### Point defects in crystals that contain iron and their computed maximum atomic spin moment and density of states near the Fermi level

We computed maximum atomic spin moment and density of states near the Fermi level with PBE in SIESTA for 16 point defects in crystals that contain iron, and the table gives the results. The crystal structures had been relaxed beforehand, using PBEsol.

| crystal | crystal structure | defect | max. spin moment of an atom (μB) | DOS within 0.4 eV of the Fermi level (states/eV per atom) |
|---|---|---|---|---|
| Li2FeCl4 | Cmmm | Fe-on-Li antisite, cell of 28 atoms | 3.47 | 0.400 |
| MnFe2Ni9 | P4/mmm | 11.1% Co | 3.23 | 0.788 |
| LaFeO3 | R-3c | 12.5% Cd | 2.98 | 0.482 |
| Fe4N | Pm-3m | 25% O | 2.90 | 0.911 |
| Fe6PdPt | P4/mmm | 4.17% Ru | 2.80 | 1.050 |
| Fe2Ni9Pt | P4/mmm | 5.56% Cu | 2.80 | 0.998 |
| Al3FeCo2Ni2 | I4mm | Co-on-Al antisite (site 1 of 3), cell of 32 atoms | 2.75 | 0.644 |
| FeNi2 | I4/mmm | 11.1% Co | 2.69 | 0.936 |
| Fe2Co3Ni3 | P4mm | 16.7% Zn | 2.65 | 0.851 |
| FeCoNi | I4mm | 11.1% Zn | 2.58 | 1.029 |
| Fe3N | P6_322 | 25% C | 2.07 | 0.787 |
| Al2FeB6 | C2/m | B-on-Al antisite, cell of 27 atoms | 1.98 | 0.252 |
| Li2Fe2AsP | P4mm | Cr-doped, cell of 24 atoms | 1.56 | 0.546 |
| FeNiP | P-62m | 16.7% As | 1.49 | 0.650 |
| Al2FeIr | Heusler | 25% Zn | 0.99 | 0.791 |
| Fe2CoNiB4 | Pm | 12.5% Ga | 0.59 | 0.474 |

Sorting the table by density of states near the Fermi level does not bring the maximum atomic spin moment into any clear order. LaFeO3 with 12.5% Cd and Fe2CoNiB4 with 12.5% Ga have nearly the same density of states near the Fermi level (0.482 states/eV per atom and 0.474 states/eV per atom), but clearly different maximum atomic spin moments: 2.98 μB against 0.59 μB.